Computed distance to the site's neighbours, density of states near the Fermi level and change in volume per atom of point defects in crystals that contain copper

The distance to the site's neighbours, density of states near the Fermi level and change in volume per atom of 8 point defects in crystals that contain copper, calculated at the r2SCAN level with VASP 6.6.1, are listed in the table.

| crystal | crystal structure | defect | mean distance to neighbours (Å) | DOS within 0.4 eV of the Fermi level (states/eV per atom) | change in volume (%) |
|---|---|---|---|---|---|
| ZnCuO2 | P3m1 | 25% Ga | 1.873 | 0.527 | 0.9 |
| Cu2NF | P-4m2 | 12.5% O | 1.978 | 0.360 | -1.6 |
| GaCuS2 | R-3m | Ge-doped, cell of 28 atoms | 2.551 | 0.334 | 0.5 |
| Al2Cu | I4/mcm | 12.5% Cd | 2.679 | 0.312 | 4.2 |
| Zn2GaCuSe4 | R3m | 25% Al, +1% biaxial strain in the (0001) plane | 2.466 | 0.302 | 6.4 |
| MgAl2Cu | Cmcm | 25% Li | 2.652 | 0.257 | 1.9 |
| ZnCu | CsCl type | 25% Li | 2.523 | 0.256 | -1.0 |
| AlCu | P-1 | 20% Ag | 2.682 | 0.202 | 5.8 |

Among the crystals listed, AlCu with 20% Ag exhibits the largest distance to the site's neighbours, at 2.682 Å, while ZnCuO2 with 25% Ga exhibits the smallest, at 1.873 Å. A larger distance to the site's neighbours is generally accompanied by a lower density of states near the Fermi level, although the trend is not strict. An exception is provided by Al2Cu with 12.5% Cd and ZnCu with 25% Li: Al2Cu with 12.5% Cd has the larger distance to the site's neighbours (2.679 Å against 2.523 Å), yet its density of states near the Fermi level is higher (0.312 states/eV per atom against 0.256 states/eV per atom).